# Table of crystals of space group Amm2 that contain oxygen with their computed volume per atom, density and maximum atomic spin moment

The table below lists 16 crystals of space group Amm2 that contain oxygen with their volume per atom, density and maximum atomic spin moment. All of these values come from PBEsol calculations run in the unnamed plane-wave code.

```
crystal          volume per atom (Å³)  density (g/cm³)  max. spin moment of an atom (μB)
Ba4Co2Cu4Se3SO4                 17.22            6.720                              1.97
Ba4Co2Cu4SeS3O4                 16.61            6.446                              1.69
Sr2VSbO6                        15.32            4.811                              0.49
LiZr2FeO6                       13.78            4.111                              3.52
KHf2FeO6                        13.69            6.645                              3.51
NbMoO5                          13.37            4.770                              0.27
Gd3YCu2O8                       12.39            7.810                              6.84
VWO5                            12.37            6.039                              0.52
GdY3Cu2O8                       12.17            6.616                              6.84
Zn7CuO8                         11.70            5.757                              0.55
Ti5VO10                         11.28            4.141                              1.53
TiMnFeO5                        11.08            4.469                              3.45
TiVFeO5                         10.98            4.437                              3.24
Li12Mn4SO11                     10.47            2.896                              2.89
TiFeNiO5                        10.25            4.908                              1.13
TiFeCoO5                        10.01            5.032                              0.88
```

KHf2FeO6 (6.645 g/cm³) and GdY3Cu2O8 (6.616 g/cm³) are close in density. In maximum atomic spin moment they are clearly apart, at 3.51 μB and 6.84 μB. Knowing the density of a crystal here doesn't let you guess its maximum atomic spin moment. There is no clear pattern between them.